For this screening we calculated the in-plane Young's modulus and mean nearest-neighbour distance of 7 sheets that contain titanium using PET-OMAD-S as implemented in UPET, and the results are collected in the table.

| crystal | in-plane Young's modulus (N/m) | mean nearest-neighbour distance (Å) |
|---|---|---|
| MgTiO3 | 101.27 | 1.9082 |
| TiS2 | 69.50 | 2.4027 |
| TiMoTe4 | 45.37 | 2.7228 |
| TiGeO3 | 115.58 | 1.9439 |
| TiSe2 | 53.59 | 2.5339 |
| Ti3SeS5 | 65.65 | 2.4037 |
| ZrTiSnSe6 | 46.91 | 2.5899 |

The in-plane Young's modulus spans from 45.37 N/m for TiMoTe4 up to 115.58 N/m for TiGeO3. As a rule, though not without exceptions, a crystal with a larger mean nearest-neighbour distance in this table has a lower in-plane Young's modulus. Not every crystal fits, though. TiGeO3 has a mean nearest-neighbour distance of 1.9439 Å against 1.9082 Å for MgTiO3, but its in-plane Young's modulus, at 115.58 N/m, is higher than the 101.27 N/m of MgTiO3. For the 3 entries that contain selenium, the mean in-plane Young's modulus comes to 55.38 N/m, while the remaining crystals average 82.93 N/m.